### Values of volume per atom, density and density of states near the Fermi level for crystals that contain platinum

This table contains calculated volume per atom, density and density of states near the Fermi level for 8 crystals that contain platinum. Method: PBEsol. Code: CP2K. Mean atomic mass: computed from the formula, independent of the calculations.

| crystal | structure | volume per atom (Å³) | density (g/cm³) | mean atomic mass (u) | DOS within 0.2 eV of the Fermi level (states/eV per atom) |
|---|---|---|---|---|---|
| SrPtGe3 | I4mm | 20.800 | 7.993 | 100 | 0.312 |
| TiPtSi2 | Pmn2_1 | 15.171 | 8.185 | 75 | 0.340 |
| HfNi2PtSi4 | Pm | 14.380 | 8.708 | 75 | 0.412 |
| PtSe2 | Pnnm | 20.846 | 9.374 | 118 | 0.560 |
| TaPtSi4 | Amm2 | 14.363 | 9.410 | 81 | 0.440 |
| PtGe | NiAs type | 17.315 | 12.837 | 134 | 0.430 |
| Cu2Pt3 | P-3m1 | 14.768 | 16.020 | 142 | 1.478 |
| TiPt3 | Cu3Au type | 14.857 | 17.691 | 158 | 0.418 |

Crystals with a higher density of states near the Fermi level tend to have a higher density. Counter to this, PtSe2 combines a higher density of states near the Fermi level than TiPt3 (0.560 states/eV per atom against 0.418 states/eV per atom) with a lower density (9.374 g/cm³ against 17.691 g/cm³). Although HfNi2PtSi4 and TiPt3 nearly agree in density of states near the Fermi level, at 0.412 states/eV per atom and 0.418 states/eV per atom, their values of density are distinct: 8.708 g/cm³ and 17.691 g/cm³. No crystal in the table exceeds Cu2Pt3 in density of states near the Fermi level (1.478 states/eV per atom), and none falls below SrPtGe3 (0.312 states/eV per atom).